Data on point defects in crystals that contain nickel: density of states near the Fermi level, maximum shift of a host atom and maximum atomic spin moment

The table lists the density of states near the Fermi level, maximum shift of a host atom and maximum atomic spin moment of 6 point defects in crystals that contain nickel, calculated with PBEsol in VASP.

| crystal | crystal structure | defect | DOS within 0.4 eV of the Fermi level (states/eV per atom) | max. shift of a host atom (Å) | max. spin moment of an atom (μB) |
|---|---|---|---|---|---|
| MnFeNi3Pd3 | P-4m2 | Ni vacancy (next to 4 Fe, 4 Ni and 4 Pd), cell of 31 atoms | 0.77 | 0.078 | 3.7 |
| Fe3Ni | Cu3Au type | B interstitial, cell of 33 atoms | 1.36 | 0.182 | 1.8 |
| FeNiB2 | C2/m | Fe-on-Ni antisite, cell of 24 atoms | 0.52 | 0.059 | 0.8 |
| V2CoNiSi2 | P-4m2 | Co vacancy, cell of 23 atoms | 0.86 | 0.281 | 0.0 |
| Ni | fcc | Ni interstitial, cell of 28 atoms | 1.50 | 0.325 | 0.7 |
| MnNi2Sb | Heusler | Ni vacancy, cell of 31 atoms | 0.57 | 0.052 | 3.5 |

Across the table, the maximum shift of a host atom tends to be smaller in crystals whose maximum atomic spin moment is larger. Compare the Ni vacancy in MnFeNi3Pd3 and the Fe-on-Ni antisite in FeNiB2: the maximum atomic spin moment is 3.7 μB for the Ni vacancy in MnFeNi3Pd3 and 0.8 μB for the Fe-on-Ni antisite in FeNiB2, while the maximum shift of a host atom is 0.078 Å and 0.059 Å. So the crystal with the larger maximum atomic spin moment here has the larger maximum shift of a host atom. At 3.7 μB, the maximum atomic spin moment of the Ni vacancy in MnFeNi3Pd3 is the largest in the table. The smallest is that of the Co vacancy in V2CoNiSi2, at 0.0 μB.